# Table of density and volume per atom for crystals that contain antimony

For 10 crystals that contain antimony, density and volume per atom were computed at the revPBE+D3(BJ) level with CP2K, as listed below. The mean atomic mass is not a calculated result. It follows from the formula. Whether every crystal here can actually be made is not settled by these calculations, and some are known only on paper.

| crystal | density (g/cm³) | volume per atom (Å³) | mean atomic mass (u) |
|---|---|---|---|
| In5Cu3Sn3Sb (Amm2) | 7.38 | 23.3 | 103.6 |
| B3SbAs2 (Imm2) | 5.75 | 14.6 | 50.7 |
| In3SbPN (P3m1) | 5.72 | 24.7 | 85.2 |
| Ga4InSb5 (I-4m2) | 5.60 | 29.7 | 100.3 |
| SrSbSe2F (P4/nmm) | 5.43 | 23.6 | 77.3 |
| Al3Sb3As4N2 (P3m1) | 5.00 | 21.4 | 64.5 |
| GaAlSb2 (P-4m2) | 4.96 | 28.5 | 85.1 |
| Ca4BiSbO (I4mm) | 4.75 | 25.3 | 72.4 |
| GaB3SbN3 (Pmm2) | 4.45 | 12.4 | 33.2 |
| Al3SbPN (P3m1) | 3.74 | 18.3 | 41.3 |

Of all entries, Ga4InSb5 reaches the largest volume per atom (29.7 Å³), while GaB3SbN3 has the smallest (12.4 Å³). The volume per atom and the mean atomic mass tend to increase together across the table. The trend breaks for GaAlSb2 and In5Cu3Sn3Sb. Although the volume per atom of GaAlSb2 is larger, at 28.5 Å³ against 23.3 Å³, its mean atomic mass of 85.1 u is lower than the 103.6 u of In5Cu3Sn3Sb. For the remaining entries the mean volume per atom is 20.6 Å³, against 25.9 Å³ for the 3 that contain indium.